**Crystals of space group P6_222 and their minimum optical phonon frequency and lattice parameter a**

The table lists the minimum optical phonon frequency and lattice parameter a of 6 crystals of space group P6_222. All values were calculated with PBE in the unnamed plane-wave code.

| crystal | min. optical phonon at Γ (cm⁻¹) | a (Å) |
|---|---|---|
| MoC2 | -461 | 4.090 |
| MoSn2 | 82 | 5.254 |
| TiO2 | 24 | 5.749 |
| MoSi2 | 191 | 4.613 |
| MoPb2 | 43 | 5.562 |
| SnO2 | -90 | 6.030 |

The lattice parameter a ranges from 4.090 Å for MoC2 to 6.030 Å for SnO2. No clear relation between the lattice parameter a and the minimum optical phonon frequency is apparent in these data. In the table, imaginary phonon frequencies are given with a negative sign. Any structure with such a frequency is unstable in this form.